The table lists distance to the site's neighbours and change in volume per atom for 12 lead-doped crystals, calculated with CHGNet 0.3.0 in the chgnet package.

```
crystal    crystal structure                      defect  mean distance to neighbours (Å)  change in volume (%)
NaTiO2                   R3m  Pb-doped, cell of 28 atoms                            2.507                  8.03
LiVNiO4                 Cmcm  Pb-doped, cell of 28 atoms                            2.423                  6.55
MgZnAl4O8              F-43m  Pb-doped, cell of 28 atoms                            2.286                  6.12
AlInO3                   R3c  Pb-doped, cell of 40 atoms                            2.231                  5.52
CuRhO2                  R-3m  Pb-doped, cell of 28 atoms                            2.433                  5.16
CuBC4N4                P-43m  Pb-doped, cell of 40 atoms                            2.538                  4.87
Li2TaNbO6                 R3  Pb-doped, cell of 40 atoms                            2.535                  4.78
NbInO4                  P2/c  Pb-doped, cell of 24 atoms                            2.362                  3.11
Mg3BN3              P6_3/mmc  Pb-doped, cell of 42 atoms                            2.490                  2.83
LiSn2BiO6                 R3  Pb-doped, cell of 40 atoms                            2.373                  0.91
Al3In5N8                P3m1  Pb-doped, cell of 48 atoms                            2.253                  0.84
AlFeBi2O6                 R3  Pb-doped, cell of 40 atoms                            2.530                  0.06
```

In this set, the distance to the site's neighbours does not follow the change in volume per atom in any clear way. The distance to the site's neighbours is largest for Pb-doped CuBC4N4, at 2.538 Å, and smallest for Pb-doped AlInO3, at 2.231 Å.